Calculations with r2SCAN in GPAW were carried out for 9 crystals of space group C2, and the resulting band gap and formation energy are collected in the table. No calculation is needed for the mean atomic mass, which is fixed by the formula of each crystal.

| crystal | band gap (eV) | mean atomic mass (u) | formation energy (eV/atom) |
|---|---|---|---|
| Zn4SiPb3As8 | 0.00 | 94.41 | -0.15 |
| Pd7PtMo4 | 0.00 | 110.32 | -0.13 |
| In2Cu2SeS3 | 0.28 | 66.49 | -0.63 |
| Zr2Ti2Pt3Si5 | 0.00 | 83.65 | -0.56 |
| TaNb5Al4Mo6 | 0.00 | 83.07 | -0.26 |
| YInSi2O7 | 4.40 | 33.81 | -2.96 |
| Zr2TeS3 | 1.49 | 67.70 | -1.30 |
| Si3Ge5Pb2 | 0.23 | 86.18 | 0.13 |
| TaVP2 | 0.00 | 73.46 | -0.92 |

Of all entries, Si3Ge5Pb2 has the highest formation energy, at 0.13 eV/atom, while YInSi2O7 has the lowest formation energy, at -2.96 eV/atom. A higher mean atomic mass mostly goes together with a higher formation energy in this table. An exception is found for Zn4SiPb3As8 and Si3Ge5Pb2: Zn4SiPb3As8 has the higher mean atomic mass of the two (94.41 u against 86.18 u), yet its formation energy is lower (-0.15 eV/atom against 0.13 eV/atom).